The following 6 crystals that contain strontium are shown with volume per atom, minimum optical phonon frequency and effective hole mass. The calculations used PBEsol and were run in CP2K.

```
crystal,volume per atom (Å³),min. optical phonon at Γ (cm⁻¹),hole mass (mₑ)
SrZn2AsP (P3m1),21.1,74,0.153
SrZn2N2 (P-3m1),13.3,129,0.192
Sr4Sb2O (I4/mmm),30.5,68,0.236
Sr3PCl3 (Pm-3m),30.5,57,0.370
BaSrHf2O6 (R3m),14.0,-103,1.123
BaSrZr2O6 (R3m),14.6,-134,1.194
```

The minimum optical phonon frequency is highest for SrZn2N2 (129 cm⁻¹) and lowest for BaSrZr2O6 (-134 cm⁻¹). Most pairs of crystals follow one pattern. The one with the larger effective hole mass has the lower minimum optical phonon frequency. SrZn2N2 and SrZn2AsP go against this. The effective hole mass of SrZn2N2 is larger, 0.192 mₑ against 0.153 mₑ. Yet its minimum optical phonon frequency is higher, 129 cm⁻¹ against 74 cm⁻¹. Of these crystals, 3 contain oxygen. Their mean minimum optical phonon frequency is -56 cm⁻¹, against 87 cm⁻¹ for the others.

Read negative values in the phonon table as imaginary frequencies. Any imaginary frequency marks the structure as unstable in this form.